Here we have calculated the formation energy, volume per atom and density for 16 crystals that contain potassium, using r2SCAN as the method and the unnamed code as the program, and collected the results in a table. The values of mean atomic mass are not outcomes of the calculations but follow from the formula of each crystal.

```
crystal	formation energy (eV/atom)	volume per atom (Å³)	density (g/cm³)	mean atomic mass (u)
KScTi2O6 (P4/mmm)	-3.076	11.255	4.1	27.6
CsRbK2Nb4O12 (I4/mmm)	-2.668	13.176	5.4	43.0
KLaSn2O6 (Pmm2)	-2.370	13.379	6.3	51.1
K4ICl3 (Pm-3m)	-2.086	35.197	2.3	48.7
CsK3I2Cl2 (I4/mmm)	-1.984	42.046	2.8	71.9
KLiMnCl6 (P312)	-1.608	26.209	2.2	34.9
K2Sn2O3 (R-3m)	-1.589	21.267	4.1	51.9
K3SbS4 (I-43m)	-1.084	29.087	2.6	45.9
KBiS2 (R-3m)	-0.950	27.281	4.8	78.0
KNaAl2Te4 (I422)	-0.888	31.166	4.2	78.3
KBiTe2 (R-3m)	-0.734	37.235	5.6	125.8
Cs3K2AgSb2 (R-3m)	-0.556	41.847	4.1	103.5
K2ZnCdAs2 (P-6m2)	-0.544	28.250	4.0	67.6
K2ZnHgAs2 (P-6m2)	-0.500	28.324	4.8	82.3
KBi2 (cubic Laves)	-0.328	36.187	7.0	152.4
KNaInHg (P4/nmm)	-0.120	30.982	5.1	94.4
```

If we sort the table by formation energy, KNaInHg comes out on top with −0.120 eV/atom, and KScTi2O6 sits at the bottom with −3.076 eV/atom. There is a clear trend between the mean atomic mass and the formation energy. On the whole, the crystals with a higher mean atomic mass also show a higher formation energy. An exception can be found in KLaSn2O6 and KLiMnCl6. With 51.1 u, KLaSn2O6 has a higher mean atomic mass than KLiMnCl6 with 34.9 u, yet its formation energy (−2.370 eV/atom) is lower than the formation energy of KLiMnCl6 (−1.608 eV/atom). The mean formation energy is −2.426 eV/atom for the 4 crystals that contain oxygen and −0.949 eV/atom for the crystals that remain.